Table of lattice parameter c and elastic constant C33 for crystals with the wurtzite structure

Below are 11 crystals with the wurtzite structure with their lattice parameter c and elastic constant C33. The values come from calculations with GFN1-xTB, run in tblite.

| crystal | c (Å) | C33 (GPa) |
|---|---|---|
| GaAs | 6.714 | 116.2 |
| BeTe | 6.449 | 201.4 |
| SiGe | 6.648 | 150.6 |
| AlP | 6.445 | 138.9 |
| InAs | 7.076 | 90.7 |
| BN | 4.208 | 1041.3 |
| BeSe | 5.980 | 219.9 |
| InP | 6.973 | 126.4 |
| GeC | 5.396 | 370.8 |
| CuBr | 6.752 | 75.9 |
| CuI | 7.196 | 90.5 |

The lattice parameter c and the elastic constant C33 tend to move in opposite directions. A larger lattice parameter c mostly goes with a lower elastic constant C33. InAs is an exception. Its lattice parameter c is larger than that of CuBr (7.076 Å against 6.752 Å). But its elastic constant C33 is higher: 90.7 GPa against 75.9 GPa. The elastic constant C33 is highest for BN (1041.3 GPa) and lowest for CuBr (75.9 GPa).